Using PBE in VASP, we obtained the effective electron mass, band gap, formation energy and volume per atom of 16 crystals that contain sodium. The table shows them. Calculations of this kind cannot confirm that each crystal can be made. Some of them exist only on paper.

```
crystal             electron mass (mₑ)  band gap (eV)  formation energy (eV/atom)  volume per atom (Å³)
Ba2NaLiBi2 (P-62m)                0.07          0.377                     −0.7874                36.074
Na2LiInP2 (P-4m2)                 0.08          0.447                     −0.4838                20.965
NaAg2SbS4 (I-42m)                 0.17          0.683                     −0.3425                26.004
NaLaPI (P4/mmm)                   0.18          0.331                     −1.2412                30.369
K5NaTe3 (P-62m)                   0.25          1.116                     −0.8602                45.100
Na2ZnS2 (P2_1/c)                  0.25          2.299                     −0.9882                21.738
Na3Li4AgS4 (P-43m)                0.30          2.258                     −1.0201                19.373
NaLi3Br4 (Pm-3m)                  0.34          4.591                     −1.5993                22.777
Na3Ag2Cl5 (R-3m)                  0.39          2.647                     −1.2736                22.634
NaCl (rock salt)                  0.40          5.001                     −1.8332                23.068
Cs2Na2SiO4 (P-1)                  0.42          2.924                     −2.0005                19.059
NaZr2BiO6 (P4/mmm)                0.42          1.848                     −2.4983                14.161
NaLiTa2O6 (Cmmm)                  0.44          2.330                     −2.6451                11.943
NaLiS2 (P-6m2)                    0.50          1.172                     −0.8515                19.810
NaLi4Tl3S4 (P-43m)                0.51          0.990                     −0.6688                25.169
Na3LiNb4O12 (R3)                  2.32          4.014                     −2.5613                12.820
```

The formation energy largely runs against the band gap. Crystals with a larger band gap mostly show a lower formation energy. NaLi3Br4 and NaLiTa2O6 go against this trend. The band gap of NaLi3Br4 is larger (4.591 eV against 2.330 eV). Yet its formation energy is higher: −1.5993 eV/atom against −2.6451 eV/atom. NaCl has the largest band gap, 5.001 eV. NaLaPI has the smallest band gap, 0.331 eV. Na2ZnS2 and NaLiTa2O6 nearly match in band gap: 2.299 eV against 2.330 eV. In formation energy they do not: −0.9882 eV/atom against −2.6451 eV/atom.